# Results for crystals that contain magnesium (band gap and mean nearest-neighbour distance)

For this table I ran VASP with PBEsol on 19 crystals that contain magnesium and took their band gap and mean nearest-neighbour distance from the output.

```json
[
  {"crystal": "Cs2Mg2I3Br3 (Pm)", "band gap (eV)": 3.5, "mean nearest-neighbour distance (Å)": 2.97},
  {"crystal": "Li4Mg (C2/m)", "band gap (eV)": 0.0, "mean nearest-neighbour distance (Å)": 2.87},
  {"crystal": "CaMgS2 (P4/mmm)", "band gap (eV)": 2.1, "mean nearest-neighbour distance (Å)": 2.72},
  {"crystal": "Mg2HgPt (P6_3/mmc)", "band gap (eV)": 0.0, "mean nearest-neighbour distance (Å)": 2.70},
  {"crystal": "Mg2SnS3 (Immm)", "band gap (eV)": 0.9, "mean nearest-neighbour distance (Å)": 2.61},
  {"crystal": "MgCuTe2 (P3m1)", "band gap (eV)": 0.0, "mean nearest-neighbour distance (Å)": 2.60},
  {"crystal": "MgCu2GeTe4 (I-4)", "band gap (eV)": 0.0, "mean nearest-neighbour distance (Å)": 2.58},
  {"crystal": "Mg2ZnGeS4 (P4mm)", "band gap (eV)": 0.0, "mean nearest-neighbour distance (Å)": 2.55},
  {"crystal": "Mg3Cu8Pd (P-4m2)", "band gap (eV)": 0.0, "mean nearest-neighbour distance (Å)": 2.54},
  {"crystal": "Li6MgCl8 (Fm-3m)", "band gap (eV)": 6.0, "mean nearest-neighbour distance (Å)": 2.51},
  {"crystal": "Mg3Pb2As2O2 (I4/mmm)", "band gap (eV)": 0.0, "mean nearest-neighbour distance (Å)": 2.46},
  {"crystal": "MgPbSeC (R3m)", "band gap (eV)": 0.0, "mean nearest-neighbour distance (Å)": 2.32},
  {"crystal": "Mg4HfN4 (P-43m)", "band gap (eV)": 2.4, "mean nearest-neighbour distance (Å)": 2.10},
  {"crystal": "Mg6CdHgF16 (C2/m)", "band gap (eV)": 3.3, "mean nearest-neighbour distance (Å)": 2.01},
  {"crystal": "MgRh4O8 (R3m)", "band gap (eV)": 0.0, "mean nearest-neighbour distance (Å)": 1.98},
  {"crystal": "Mg3VN3 (Cmcm)", "band gap (eV)": 0.5, "mean nearest-neighbour distance (Å)": 1.95},
  {"crystal": "Mg2GeSnO6 (Cm)", "band gap (eV)": 0.4, "mean nearest-neighbour distance (Å)": 1.87},
  {"crystal": "MgAl2O4 (R3m)", "band gap (eV)": 4.5, "mean nearest-neighbour distance (Å)": 1.87},
  {"crystal": "MgB6 (Pm-3m)", "band gap (eV)": 0.0, "mean nearest-neighbour distance (Å)": 1.84}
]
```

I get the largest mean nearest-neighbour distance for Cs2Mg2I3Br3 (2.97 Å) and the smallest mean nearest-neighbour distance for MgB6 (1.84 Å). There is no pattern I can make out linking mean nearest-neighbour distance to band gap for these crystals. Mg2ZnGeS4 and Li6MgCl8 have nearly the same mean nearest-neighbour distance (2.55 Å and 2.51 Å), but their band gaps differ clearly: 0.0 eV and 6.0 eV.

These results don't show which of the crystals can be made. Some of them exist only on paper.